### Minimum direct gap and density of crystals of space group P4/mmm

For 9 crystals of space group P4/mmm, the minimum direct gap and density were calculated with WC, using SIESTA 5.4.2. The results are given in the following table. The mean atomic mass requires no calculation of the kind described here. It is fixed by the formula. These results say nothing about whether every crystal listed can be synthesised. Several exist only on paper.

```json
[
  {"crystal": "K2TaNbO6", "minimum direct gap (eV)": 1.85, "mean atomic mass (u)": 45, "density (g/cm³)": 5.9},
  {"crystal": "Ca2ZrSnO6", "minimum direct gap (eV)": 2.77, "mean atomic mass (u)": 39, "density (g/cm³)": 4.7},
  {"crystal": "KNaCl2", "minimum direct gap (eV)": 4.82, "mean atomic mass (u)": 33, "density (g/cm³)": 2.1},
  {"crystal": "SrMgF4", "minimum direct gap (eV)": 5.89, "mean atomic mass (u)": 31, "density (g/cm³)": 4.0},
  {"crystal": "SrCaF4", "minimum direct gap (eV)": 6.98, "mean atomic mass (u)": 34, "density (g/cm³)": 3.8},
  {"crystal": "Ba3Ti2SnO9", "minimum direct gap (eV)": 1.98, "mean atomic mass (u)": 51, "density (g/cm³)": 6.5},
  {"crystal": "Ba2HfTiO6", "minimum direct gap (eV)": 2.39, "mean atomic mass (u)": 60, "density (g/cm³)": 7.4},
  {"crystal": "ScInN2", "minimum direct gap (eV)": 0.71, "mean atomic mass (u)": 47, "density (g/cm³)": 6.4},
  {"crystal": "Sr2HfSnO6", "minimum direct gap (eV)": 2.66, "mean atomic mass (u)": 57, "density (g/cm³)": 6.9}
]
```

- Among these crystals the minimum direct gap is largest for SrCaF4 (6.98 eV) and smallest for ScInN2 (0.71 eV).
- As a tendency, the crystals whose mean atomic mass is higher show a smaller minimum direct gap.
- Compared with ScInN2, Ba2HfTiO6 has a higher mean atomic mass, 60 u against 47 u. Its minimum direct gap, however, is larger: 2.39 eV against 0.71 eV.
- For the 3 entries that contain strontium, the mean minimum direct gap comes to 5.18 eV. The rest of the table averages 2.42 eV.